This table covers 6 crystals of space group P6/mmm. The density of states near the Fermi level, Debye temperature, elastic constant C33 and lattice parameter c shown for each were computed with rev-vdW-DF2, and the runs were done in CP2K 2026.2.

```
crystal  DOS within 0.2 eV of the Fermi level (states/eV per atom)  elastic Debye temperature (K)  C33 (GPa)  c (Å)
TiB2                                                         0.142                        1209.42     457.27  3.222
TaB2                                                         0.339                         632.97     445.96  3.320
NbB2                                                         0.342                         847.77     422.87  3.329
MoB2                                                         0.502                         764.70     408.09  3.360
ScB2                                                         0.309                        1103.84     371.22  3.509
YB2                                                          0.325                         780.62     338.63  3.852
```

Sorted by elastic constant C33, the crystals stand in exactly the reverse order of their sorting by lattice parameter c, without exception. The elastic constant C33 is highest for TiB2, with 457.27 GPa, and lowest for YB2, with 338.63 GPa.